Here are 9 crystals of space group Pnma. We calculated their density and volume per atom with PET-OMat-S, using UPET 0.3.1. The mean atomic mass is here for reference. It's fixed by the formula, not computed.

| crystal | density (g/cm³) | volume per atom (Å³) | mean atomic mass (u) |
|---|---|---|---|
| MgH2 | 1.76 | 8.30 | 8.8 |
| Ca3AsN | 3.20 | 21.71 | 41.8 |
| CdCO3 | 5.00 | 11.45 | 34.5 |
| Sc2Se3 | 5.06 | 21.44 | 65.4 |
| LaCrO3 | 6.45 | 12.29 | 47.8 |
| NaTaO3 | 6.89 | 12.13 | 50.4 |
| LaInO3 | 6.93 | 14.47 | 60.3 |
| BaPb2 | 7.73 | 39.53 | 183.9 |
| Co3C | 8.60 | 9.11 | 47.2 |

The volume per atom runs from 8.30 Å³ for MgH2 up to 39.53 Å³ for BaPb2. Put the volume per atom next to the mean atomic mass. Mostly, when one goes up, so does the other. The trend isn't perfect. Compare Ca3AsN with NaTaO3. Volume per atom: 21.71 Å³ and 12.13 Å³. Mean atomic mass: 41.8 u and 50.4 u. So Ca3AsN has the larger volume per atom, but its mean atomic mass is lower.